Here we present band gap and density for 10 crystals that contain lead, all calculated with PBE in VASP 6.6.1. As is usual for PBE, volumes are slightly larger than measured and densities slightly lower.

```
crystal   structure  band gap (eV)  density (g/cm³)
Pb3Te2Se       Cmcm           1.06              7.8
PbS          I4/mmm           0.47              7.3
PbTe          P-6m2           0.44              7.8
Pb4TeSe3      Pm-3m           0.30              7.9
SnPb5Se6      P-3m1           0.26              7.6
HfPb2Sb3       C2/m           0.00              8.6
Ca2PbB        P-6m2           0.00              4.3
SiPb       wurtzite           0.00              6.3
Re3Pb        I4/mmm           0.00             19.0
Pb2Se         Pn-3m           0.00              5.8
```

Pb3Te2Se and Pb4TeSe3 are close in density (7.8 g/cm³, 7.9 g/cm³) yet far apart in band gap (1.06 eV, 0.30 eV). No clear trend links the density to the band gap within this table. The mean band gap comes to 0.60 eV across the 3 crystals that contain tellurium, and to 0.10 eV across the others.